The table contains 18 crystals of space group P6_3/mmc together with their transverse speed of sound, elastic constant C12, maximum zone-centre phonon frequency without LO shift and elastic constant C13, which were calculated with PET-OMAD-S in UPET.

| crystal | transverse speed of sound (km/s) | C12 (GPa) | max. phonon at Γ, no LO shift (cm⁻¹) | C13 (GPa) |
|---|---|---|---|---|
| Ti3Al3C5 | 6.00 | 154.76 | 931.9 | 91.8 |
| HfBeSi | 3.78 | 60.62 | 695.2 | 75.0 |
| TiBeSi | 4.59 | 44.09 | 688.2 | 111.4 |
| Hf2SN2 | 2.76 | 164.84 | 618.1 | 99.5 |
| AlW2N | 2.66 | 203.94 | 617.0 | 167.8 |
| AlInS3 | 2.80 | 82.98 | 450.6 | 48.3 |
| Li2CuAs | 2.98 | 46.75 | 421.3 | 9.2 |
| Nb2SiAs | 3.22 | 103.34 | 420.3 | 128.4 |
| SrLiP | 3.30 | 19.13 | 411.1 | 26.5 |
| LiLaSi | 2.73 | 31.24 | 407.2 | 37.8 |
| Li2CuSb | 2.51 | 43.78 | 387.6 | 4.8 |
| SiGe3C2 | 3.15 | 60.42 | 363.8 | 43.1 |
| AlInSe3 | 2.00 | 71.42 | 360.9 | 37.9 |
| SrAgP | 2.65 | 47.90 | 252.5 | 27.8 |
| AlSn2N | 1.93 | 51.14 | 199.6 | 48.9 |
| Ag | 2.03 | 83.22 | 176.1 | 77.4 |
| BaAgSb | 1.99 | 29.93 | 147.5 | 22.7 |
| Au | 1.06 | 154.22 | 145.1 | 139.5 |

Crystals with a higher transverse speed of sound tended to have a higher maximum zone-centre phonon frequency without LO shift as well. An exception to this was SrLiP: its transverse speed of sound (3.30 km/s) was higher than that of Hf2SN2 (2.76 km/s), but its maximum zone-centre phonon frequency without LO shift (411.1 cm⁻¹) was lower than that of Hf2SN2 (618.1 cm⁻¹).

A second departure from the tendency appeared for SiGe3C2 against AlW2N. The higher transverse speed of sound belonged to SiGe3C2 (3.15 km/s, compared with 2.66 km/s for AlW2N), but the maximum zone-centre phonon frequency without LO shift we calculated for SiGe3C2 (363.8 cm⁻¹) is lower than that for AlW2N (617.0 cm⁻¹). AlW2N (2.66 km/s) and SrAgP (2.65 km/s) were nearly matched in transverse speed of sound, but not in maximum zone-centre phonon frequency without LO shift, where AlW2N had 617.0 cm⁻¹ and SrAgP had 252.5 cm⁻¹.